Crystals of space group P-4m2 that contain nickel: elastic constant C33, lattice parameter a and longitudinal speed of sound

We calculated elastic constant C33, lattice parameter a and longitudinal speed of sound for 9 crystals of space group P-4m2 that contain nickel with MACE-MPA-0, using MACE 0.3.16. The table gives the results.

```
crystal      C33 (GPa)   a (Å)  longitudinal speed of sound (km/s)
In2Ni2SnSb      118.53  4.4394                                3.76
Fe2Ni3Au3       214.22  3.8058                                4.20
Mn2Ni3Rh3       282.63  3.7064                                5.83
Fe2Co3Ni3       259.50  3.5740                                5.88
Mn2Co3Ni3       271.26  3.5776                                6.07
Fe2Co2Ni7Cu     281.18  3.5570                                6.09
MnFeCo2Ni4      260.15  3.5841                                6.10
FeCo4Ni3        295.73  3.5435                                6.16
CrFe2Co2Ni7     301.44  3.5611                                6.37
```

- The lattice parameter a is largest for In2Ni2SnSb, at 4.4394 Å, and smallest for FeCo4Ni3, at 3.5435 Å.
- A higher longitudinal speed of sound generally goes with a smaller lattice parameter a in this set.
- Against this tendency, MnFeCo2Ni4 has a higher longitudinal speed of sound than Fe2Co3Ni3 (6.10 km/s against 5.88 km/s) and still a larger lattice parameter a (3.5841 Å against 3.5740 Å).
- The mean lattice parameter a is 3.5662 Å for the 6 crystals that contain cobalt and 3.9839 Å for the remainder.